Computed mean nearest-neighbour distance, c-axis phonon-limited resistivity at 300 K, density of states near the Fermi level and electron–phonon coupling constant for crystals of space group P-6m2

This memo covers 7 crystals of space group P-6m2. Their mean nearest-neighbour distance, c-axis phonon-limited resistivity at 300 K, density of states near the Fermi level and electron–phonon coupling constant come from PBEsol calculations run in the unnamed plane-wave code and are given in the table that follows.

```
crystal   mean nearest-neighbour distance (Å)  c-axis phonon-limited resistivity at 300 K (μΩ cm)  DOS within 0.2 eV of the Fermi level (states/eV per atom)  electron–phonon coupling λ
LaAlGa                                  2.779                                               80.06                                                      0.646                       0.497
InPd2Sb                                 2.719                                               29.46                                                      0.488                       0.486
RuMoGe                                  2.551                                               14.57                                                      0.368                       0.277
Zr5C2N3                                 2.314                                               44.80                                                      0.508                       0.811
TaWC2                                   2.200                                              148.31                                                      0.411                       0.552
TiNb2CN2                                2.187                                               43.39                                                      0.674                       0.621
ZrTi3N4                                 2.139                                               11.32                                                      0.325                       0.367
```

In most rows, a higher density of states near the Fermi level is paired with a larger electron–phonon coupling constant. Treat this as a tendency, not a rule. A counterexample: LaAlGa (density of states near the Fermi level 0.646 states/eV per atom, electron–phonon coupling constant 0.497) and Zr5C2N3 (density of states near the Fermi level 0.508 states/eV per atom, electron–phonon coupling constant 0.811). The density of states near the Fermi level of LaAlGa is higher, yet its electron–phonon coupling constant is smaller. Of the crystals listed, TiNb2CN2 has the highest density of states near the Fermi level (0.674 states/eV per atom) and ZrTi3N4 has the lowest density of states near the Fermi level (0.325 states/eV per atom).